We calculated the electron affinity and surface energy of 11 films with (001) faces with r2SCAN, running the calculations in VASP. The table gathers the results.

| crystal | crystal structure | film | electron affinity (eV) | surface energy (J/m²) |
|---|---|---|---|---|
| AgReO4(001) | I4_1/a | 5.8 Å | 5.09 | 0.27 |
| HfTe2(001) | Fd-3m | 14.1 Å | 5.08 | 0.40 |
| Ag4WO4(001) | I4/mmm | 7.3 Å | 4.89 | 0.57 |
| AlGaS3(001) | C2/m | 6.8 Å | 4.45 | 0.68 |
| Rh2WO6(001) | P4_2/mnm | 18.0 Å | 4.25 | 1.64 |
| GaAs(001) | Pa-3 | 3.5 Å | 3.77 | 0.33 |
| Cu2S(001) | P4_32_12 | 7.8 Å | 3.48 | 0.54 |
| LiNbO3(001) | C2/c | 4.9 Å | 3.17 | 1.71 |
| CaI2(001) | Pnnm | 6.8 Å | 2.17 | 0.32 |
| Ba2PdO3(001) | Immm | 6.6 Å | 2.04 | 0.52 |
| LiH(001) | rock salt | 16.1 Å | 1.41 | 0.38 |

For electron affinity, the table runs from 1.41 eV for LiH(001) up to 5.09 eV for AgReO4(001). For electron affinity and surface energy, this table shows no clear relation.